# Crystals that contain zinc compared by effective electron mass and minimum direct gap

Below are effective electron mass and minimum direct gap of 14 crystals that contain zinc. None of the values is measured. They were computed in CP2K with PBE. Structure relaxation used a different method: PBEsol. Mean atomic mass is derived from the formula. It is not an output of the calculations.

```json
[
  {"crystal": "ZnSiO3", "structure": "R32", "mean atomic mass (u)": 28.29, "electron mass (mₑ)": 0.32, "minimum direct gap (eV)": 3.6},
  {"crystal": "MgZnO2", "structure": "Pmc2_1", "mean atomic mass (u)": 30.42, "electron mass (mₑ)": 0.26, "minimum direct gap (eV)": 2.0},
  {"crystal": "Zn4SiSnO8", "structure": "I-4", "mean atomic mass (u)": 38.31, "electron mass (mₑ)": 0.26, "minimum direct gap (eV)": 1.9},
  {"crystal": "ZnSeO3", "structure": "Pbca", "mean atomic mass (u)": 38.47, "electron mass (mₑ)": 0.94, "minimum direct gap (eV)": 4.1},
  {"crystal": "MgZn3S4", "structure": "Pm", "mean atomic mass (u)": 43.59, "electron mass (mₑ)": 0.19, "minimum direct gap (eV)": 2.4},
  {"crystal": "ZrZnN2", "structure": "Ima2", "mean atomic mass (u)": 46.15, "electron mass (mₑ)": 0.88, "minimum direct gap (eV)": 1.1},
  {"crystal": "ZnS", "structure": "P6_3mc", "mean atomic mass (u)": 48.72, "electron mass (mₑ)": 0.18, "minimum direct gap (eV)": 2.2},
  {"crystal": "MgZnW2O8", "structure": "P2", "mean atomic mass (u)": 48.78, "electron mass (mₑ)": 1.73, "minimum direct gap (eV)": 3.2},
  {"crystal": "ZnCd3Sn2O8", "structure": "Pm", "mean atomic mass (u)": 54.86, "electron mass (mₑ)": 0.14, "minimum direct gap (eV)": 0.6},
  {"crystal": "CaZn2As2", "structure": "P-3m1", "mean atomic mass (u)": 64.14, "electron mass (mₑ)": 0.19, "minimum direct gap (eV)": 0.5},
  {"crystal": "Cs3ZnCl5", "structure": "I4/mcm", "mean atomic mass (u)": 71.26, "electron mass (mₑ)": 0.43, "minimum direct gap (eV)": 4.5},
  {"crystal": "CsZnBr3", "structure": "P6_3/mmc", "mean atomic mass (u)": 87.60, "electron mass (mₑ)": 0.31, "minimum direct gap (eV)": 3.3},
  {"crystal": "ZnIn4CdSe8", "structure": "C2", "mean atomic mass (u)": 90.63, "electron mass (mₑ)": 0.10, "minimum direct gap (eV)": 0.9},
  {"crystal": "ZnCd6Te6S", "structure": "Cm", "mean atomic mass (u)": 109.82, "electron mass (mₑ)": 0.07, "minimum direct gap (eV)": 0.7}
]
```

The minimum direct gap and the effective electron mass tend to rise together. Crystals with a larger minimum direct gap mostly have a larger effective electron mass. MgZn3S4 goes against this trend. Its minimum direct gap is larger than that of ZrZnN2, 2.4 eV against 1.1 eV. Yet its effective electron mass is smaller, 0.19 mₑ against 0.88 mₑ. Another departure involves Cs3ZnCl5 and MgZnW2O8. With 4.5 eV, Cs3ZnCl5 exceeds the 3.2 eV of MgZnW2O8 in minimum direct gap. The effective electron mass of Cs3ZnCl5 still does not follow. At 0.43 mₑ, it is smaller than the 1.73 mₑ of MgZnW2O8. Cs3ZnCl5 has the largest minimum direct gap in the table: 4.5 eV. CaZn2As2 has the smallest: 0.5 eV. A mean minimum direct gap of 0.7 eV holds for the 3 crystals that contain cadmium. The remaining ones average 2.6 eV.